# The change in volume per atom and distance to the site's neighbours of some point defects in crystals that contain cadmium

We calculated the change in volume per atom and distance to the site's neighbours of 7 point defects in crystals that contain cadmium with PBE+D3(BJ). The calculations were run in SIESTA 5.4.2. The results are in the table.

| crystal | crystal structure | defect | change in volume (%) | mean distance to neighbours (Å) |
|---|---|---|---|---|
| Zn2Cd2TeS3 | P3m1 | 12.5% In | 2.81 | 2.65 |
| Cd4Te3Se | R3m | 6.25% In | 1.43 | 2.84 |
| ZnCd3O4 | P-43m | Al-doped, cell of 32 atoms | −0.85 | 1.82 |
| Zn3CdO4 | R3m | Li-doped, cell of 32 atoms | −0.94 | 2.00 |
| CdPbTe2 | R3m | Zn-doped, cell of 28 atoms | −1.34 | 2.70 |
| Zn2CdTe3 | P3m1 | 16.7% As | −4.42 | 2.55 |
| Cd3Hg4Te7 | R3m | 14.3% P | −4.91 | 2.60 |

Of all the crystals, Cd4Te3Se with 6.25% In has the largest distance to the site's neighbours (2.84 Å). Al-doped ZnCd3O4 has the smallest distance to the site's neighbours (1.82 Å). The distance to the site's neighbours does not tell us much about the change in volume per atom in this table. There is no clear pattern.